This section reports the band gap on the k-point mesh and net spin moment per atom of 9 crystals of space group P6_3mc that contain oxygen. The values were calculated with VASP, using r2SCAN. The geometries were taken from an earlier relaxation with PBE+U. Zero stands for any gap under 0.1 eV.

| crystal | gap on the k-point mesh (eV) | net moment per atom (μB) |
|---|---|---|
| Rb6MnO4 | 0.62 | 0.00 |
| NiHg3O4 | 0.26 | 0.00 |
| RbCrS2O6 | 2.34 | 0.30 |
| Na6FeO4 | 0.46 | 0.00 |
| K6FeO4 | 0.00 | 0.43 |
| Rb6FeO4 | 0.77 | 0.00 |
| Mn4InO8 | 0.00 | 1.15 |
| ScCr3CuO8 | 0.00 | 0.46 |
| K3Na3CoO4 | 0.25 | 0.27 |

In general, the band gap on the k-point mesh is smaller where the net spin moment per atom is larger. A counterexample is RbCrS2O6, whose net spin moment per atom (0.30 μB) is larger than that of NiHg3O4 (0.00 μB) but whose band gap on the k-point mesh (2.34 eV) is larger than the value for NiHg3O4 (0.26 eV). No steady trend of the band gap on the k-point mesh is observed on going down the group in Na6FeO4 0.46 eV, K6FeO4 0.00 eV, Rb6FeO4 0.77 eV.